The table below gives the minimum direct gap and ionisation energy for 11 sheets that contain sulfur, all of them calculated with r2SCAN in VASP. The structures used here had been relaxed with PBE+D3(BJ) in advance.

```
crystal                     form  minimum direct gap (eV)  ionisation energy (eV)
SnS2                    3 layers                     2.04                   6.981
ZrSnS4                  2 layers                     1.27                   6.878
GeSnS4                  2 layers                     1.42                   6.748
TiSn2S6                 2 layers                     1.18                   6.712
ZrS2         parallel, S over Zr                     1.98                   6.689
Pd3P2S8                 2 layers                     1.97                   6.559
Hf3TiS8             single layer                     0.96                   6.505
InS                     3 layers                     1.66                   6.241
MoS2      turned 180°, S over Mo                     1.87                   5.599
WS2                     3 layers                     1.99                   5.292
Pt5Se8S2                2 layers                     0.50                   5.142
```

The minimum direct gap ranges from 0.50 eV for Pt5Se8S2 to 2.04 eV for SnS2. Knowing the minimum direct gap of a crystal here gives no clear indication of its ionisation energy.